The table lists the calculated Poisson's ratio and volume per atom of 17 crystals that contain aluminium, obtained at the PET-OMAD-S level with UPET 0.3.1.

<table>
<tr><th>crystal</th><th>Poisson's ratio</th><th>volume per atom (Å³)</th></tr>
<tr><td>TiAlCu2 (P4mm)</td><td>0.371</td><td>13.412</td></tr>
<tr><td>Al3GaAu2 (Pn-3m)</td><td>0.366</td><td>18.166</td></tr>
<tr><td>AlCu3Rh2O6 (C2/m)</td><td>0.356</td><td>10.984</td></tr>
<tr><td>Al3CuAg (Cm)</td><td>0.348</td><td>15.025</td></tr>
<tr><td>AlGa3Ir4 (Im-3m)</td><td>0.341</td><td>13.652</td></tr>
<tr><td>MgAl4CdS8 (F-43m)</td><td>0.338</td><td>18.962</td></tr>
<tr><td>NaLaAl2As2 (Pm)</td><td>0.314</td><td>23.854</td></tr>
<tr><td>AlGaIn4P6 (Cm)</td><td>0.290</td><td>23.592</td></tr>
<tr><td>ScAlIn2 (P4/mmm)</td><td>0.281</td><td>20.277</td></tr>
<tr><td>Al2Ga2InAs5 (Cm)</td><td>0.274</td><td>23.802</td></tr>
<tr><td>Ta3Al5 (P4/mmm)</td><td>0.272</td><td>16.016</td></tr>
<tr><td>Al3Ga3Sb2P4 (Cm)</td><td>0.267</td><td>22.706</td></tr>
<tr><td>YScAlN3 (Cm)</td><td>0.253</td><td>11.250</td></tr>
<tr><td>AlGa7As6N2 (R3)</td><td>0.247</td><td>17.937</td></tr>
<tr><td>ZrAlWC (P-6m2)</td><td>0.243</td><td>14.659</td></tr>
<tr><td>YSc2Al2N5 (R3m)</td><td>0.225</td><td>10.605</td></tr>
<tr><td>Hf5NbAl2C4 (P3m1)</td><td>0.212</td><td>14.681</td></tr>
</table>

The volumes per atom did not follow the Poisson's ratios in any evident way. The Poisson's ratio hardly separated Al2Ga2InAs5 from Ta3Al5 (0.274 against 0.272). The volume per atom did, at 23.802 Å³ against 16.016 Å³.